This table holds calculated minimum optical phonon frequency, maximum zone-centre phonon frequency without LO shift and lattice parameter c for 7 crystals of the CdI2 type. The method was PET-OMat-S, and the program was UPET.

| crystal | min. optical phonon at Γ (cm⁻¹) | max. phonon at Γ, no LO shift (cm⁻¹) | c (Å) |
|---|---|---|---|
| V2N | 199 | 610.99 | 4.423 |
| NbMo2 | 197 | 230.10 | 2.792 |
| MnCo2 | 141 | 313.24 | 5.980 |
| Nb2N | 123 | 523.30 | 4.877 |
| Co2Rh | 109 | 269.11 | 6.222 |
| Ta2N | 61 | 547.15 | 4.932 |
| Al2Ga | 60 | 270.05 | 7.006 |

Of all entries, V2N shows the highest minimum optical phonon frequency, 199 cm⁻¹. At the other end is Al2Ga, with 60 cm⁻¹. In most cases, where the lattice parameter c is larger, the minimum optical phonon frequency is lower.

Compare V2N and NbMo2. V2N has the larger lattice parameter c, 4.423 Å against 2.792 Å. Its minimum optical phonon frequency, 199 cm⁻¹, is still higher than the 197 cm⁻¹ of NbMo2. One element changes down a group: V2N 199 cm⁻¹, Nb2N 123 cm⁻¹, Ta2N 61 cm⁻¹. The minimum optical phonon frequency falls at each step.